**Density, minimum direct gap and volume per atom of crystals of three elements**

For this table we took 15 crystals of three elements and ran revPBE calculations in VASP to get their density, minimum direct gap and volume per atom. Mean atomic mass was taken straight from the formula rather than from the calculations.

```
crystal          structure  density (g/cm³)  mean atomic mass (u)  minimum direct gap (eV)  volume per atom (Å³)
Li4BrCl3              Cmmm             2.33                  26.8                    5.379                  19.1
Al2SbP                 R3m             3.34                  51.7                    0.349                  25.7
VAlC2                  R3m             3.49                  25.5                    1.433                  12.1
MgSiO3                 R3c             3.81                  20.1                    4.953                   8.8
Zn5CdS6               P3m1             4.03                  52.6                    1.571                  21.7
Ga4InP5              I-4m2             4.08                  54.9                    1.142                  22.3
KNbO3     cubic perovskite             4.51                  36.0                    2.157                  13.3
Zn5HgS6               P3m1             4.57                  60.0                    0.927                  21.8
YAlO3                  R-3             4.64                  32.8                    4.902                  11.7
MgCd3Se4              Amm2             4.69                  84.7                    0.941                  30.0
GaAl3N4              Pm-3m             4.83                  25.8                    1.824                   8.9
ScNbO4               P-4m2             4.97                  33.6                    1.961                  11.2
ScGaN2                C2/m             5.42                  35.7                    1.437                  10.9
Ag2BrCl             P4/nmm             5.51                  82.8                    2.150                  24.9
ScBiN2                C2/m             8.02                  70.5                    0.902                  14.6
```

The largest volume per atom in the table belonged to MgCd3Se4 (30.0 Å³), and the smallest volume per atom belonged to MgSiO3 (8.8 Å³). We saw mean atomic mass follow volume per atom in the main, so that a larger volume per atom usually went with a higher mean atomic mass. Take Al2SbP and ScBiN2. Al2SbP had a larger volume per atom (25.7 Å³ vs. 14.6 Å³) but a lower mean atomic mass (51.7 u vs. 70.5 u), which went against the trend. When we split the table, the 4 crystals that contain oxygen averaged a volume per atom of 11.2 Å³ and the rest one of 19.3 Å³.